# Calculated mean nearest-neighbour distance, density, minimum optical phonon frequency and maximum zone-centre phonon frequency without LO shift for crystals of three elements

This table covers mean nearest-neighbour distance, density, minimum optical phonon frequency and maximum zone-centre phonon frequency without LO shift for 6 crystals of three elements. The numbers come from calculations. They were run in MACE with MACE-MPA-0.

| crystal | structure | mean nearest-neighbour distance (Å) | density (g/cm³) | min. optical phonon at Γ (cm⁻¹) | max. phonon at Γ, no LO shift (cm⁻¹) |
|---|---|---|---|---|---|
| Sc2GaN3 | P-3m1 | 2.20 | 5.1 | 104.0 | 619.8 |
| Al3Ni2Cu2 | C2/m | 2.49 | 6.2 | 115.3 | 373.6 |
| AlNi2Si | P4/mmm | 2.46 | 6.2 | 119.5 | 338.7 |
| Zr3HfO8 | P-42m | 2.07 | 6.9 | 32.4 | 684.1 |
| CoNi2B3 | C2/m | 1.95 | 7.3 | 131.5 | 725.6 |
| LaFe2As2 | I4/mmm | 2.50 | 7.6 | 92.3 | 286.9 |

The mean nearest-neighbour distance tends to go against the maximum zone-centre phonon frequency without LO shift. Crystals whose maximum zone-centre phonon frequency without LO shift is higher mostly have a mean nearest-neighbour distance that is smaller. Al3Ni2Cu2 and AlNi2Si break this trend. Al3Ni2Cu2 has the higher maximum zone-centre phonon frequency without LO shift of the two, 373.6 cm⁻¹ against 338.7 cm⁻¹. Yet its mean nearest-neighbour distance is larger: 2.49 Å against 2.46 Å. LaFe2As2 has the largest mean nearest-neighbour distance in the table, at 2.50 Å. CoNi2B3 has the smallest, at 1.95 Å.